## The lattice parameter a and density of states near the Fermi level of crystals of the CsCl type

Calculated with PBE+D3 in CP2K, the lattice parameter a and density of states near the Fermi level of 16 crystals of the CsCl type are collected in the table below. A note on the mass column. No calculation is needed for it. It comes from the chemical formula alone.

```
crystal  mean atomic mass (u)  a (Å)  DOS within 0.2 eV of the Fermi level (states/eV per atom)
LaHg                      170  3.872                                                      1.367
LaAg                      123  3.812                                                      1.182
SrMg                       56  4.183                                                      0.823
SrCd                      100  4.051                                                      0.707
BaHg                      169  4.145                                                      0.702
CaCd                       76  3.803                                                      0.648
SrHg                      144  3.966                                                      0.631
PbBi                      208  3.999                                                      0.598
InCu                       89  3.259                                                      0.402
InAg                      111  3.475                                                      0.386
LiPb                      107  3.556                                                      0.328
LiHg                      104  3.290                                                      0.297
LiAg                       57  3.098                                                      0.287
LiAu                      102  3.040                                                      0.265
CdAg                      110  3.386                                                      0.254
ZnCu                       64  2.918                                                      0.244
```

The density of states near the Fermi level and the lattice parameter a tend to rise together in this table. A crystal with a higher density of states near the Fermi level will most often have a larger lattice parameter a. A few may break the pattern. Here is a case that breaks the rule. LaHg has a density of states near the Fermi level of 1.367 states/eV per atom, BaHg one of 0.702 states/eV per atom. So the density of states near the Fermi level is higher for LaHg. Its lattice parameter a is 3.872 Å, though, and that is smaller than 4.145 Å for BaHg. Now group the crystals. Take the 4 that contain lithium. Their density of states near the Fermi level averages 0.294 states/eV per atom. For the rest, the average is 0.662 states/eV per atom.